### Calculated band gaps of crystals of space group Cmmm that contain oxygen

Listed are 12 crystals of space group Cmmm that contain oxygen and their band gaps. The calculations used PBE and were carried out in CP2K. The structures were relaxed with a different method, LDA, before these calculations. The mean atomic mass is given for reference. It is derived from the formula, not computed.

```
crystal  band gap (eV)  mean atomic mass (u)
VWO4             0.000                    50
ZrTi3O8          2.048                    30
TaRuO4           0.000                    58
ZrTiO4           2.143                    34
HfGeO4           1.807                    53
HfSnO4           2.542                    60
NbAlO4           1.414                    31
TiV2WO8          0.000                    38
NbPO4            0.000                    31
NbAsO4           0.221                    39
TiSiO4           1.069                    23
HfV2WO8          0.000                    49
```

The band gap does not follow the mean atomic mass in any consistent way here. Taken as a group, the 3 crystals that contain vanadium have a mean band gap of 0.000 eV. The remaining crystals have a mean of 1.249 eV. Calculated band gaps from PBE are typically below the measured ones.